**Calculated values: effective hole mass and band gap of crystals of four elements**

For 9 crystals of four elements, the effective hole mass and band gap given below were calculated with PBE using VASP. All structures had been relaxed with r2SCAN prior to the calculations reported here. The mean atomic mass is given by the composition alone and requires no calculation of the crystal.

| crystal | structure | hole mass (mₑ) | band gap (eV) | mean atomic mass (u) |
|---|---|---|---|---|
| WPb2TeO8 | I-4 | 1.51 | 2.5 | 71 |
| Zn2Pb3Te4Se | C2/m | 0.37 | 0.4 | 134 |
| Li5PS4Cl2 | Amm2 | 1.47 | 2.8 | 22 |
| CsLiMoS4 | F-43m | 1.26 | 1.6 | 52 |
| La2YNbO7 | Ama2 | 1.72 | 3.0 | 52 |
| La3Y3Nb2O14 | C2 | 1.76 | 2.9 | 50 |
| CsInMoS4 | F-43m | 0.95 | 1.0 | 67 |
| YScInN3 | I4mm | 0.38 | 0.7 | 48 |
| MgCd3HgSe5 | Cm | 0.17 | 0.5 | 96 |

The effective hole mass is largest for La3Y3Nb2O14, with 1.76 mₑ, and smallest for MgCd3HgSe5, with 0.17 mₑ. In most pairs of crystals, the one whose effective hole mass is larger also has the larger band gap.

WPb2TeO8 has a larger effective hole mass than Li5PS4Cl2 (1.51 mₑ against 1.47 mₑ), yet its band gap is smaller, at 2.5 eV against 2.8 eV. Of the entries, 3 contain oxygen. Their effective hole mass averages 1.66 mₑ, against 0.77 mₑ for the others.